Crystals of three elements: density, formation energy and volume per atom

For 7 crystals of three elements, the density, formation energy and volume per atom given below were calculated with PBEsol using VASP.

```
crystal    structure  density (g/cm³)  formation energy (eV/atom)  volume per atom (Å³)
Cr3TlTe3      P6_3/m            7.855                      -0.194                22.443
Si2GeS6           C2            2.754                      -0.461                21.517
Sc3InN4         Fmmm            5.491                      -1.494                11.557
ZrMo5N6        P-3m1            8.899                      -0.550                10.185
K6SeC          P-6m2            1.959                       0.272                34.495
Ni8Si5Ge3         Pm            6.983                      -0.498                12.305
Cd3HgS4         Cmmm            6.837                      -0.413                20.222
```

The largest volume per atom, 34.495 Å³, belongs to K6SeC, the smallest, 10.185 Å³, to ZrMo5N6. A larger volume per atom tends to go with a higher formation energy. Si2GeS6 departs from this: its volume per atom is larger than that of Cd3HgS4 (21.517 Å³ against 20.222 Å³), yet its formation energy is lower (-0.461 eV/atom against -0.413 eV/atom).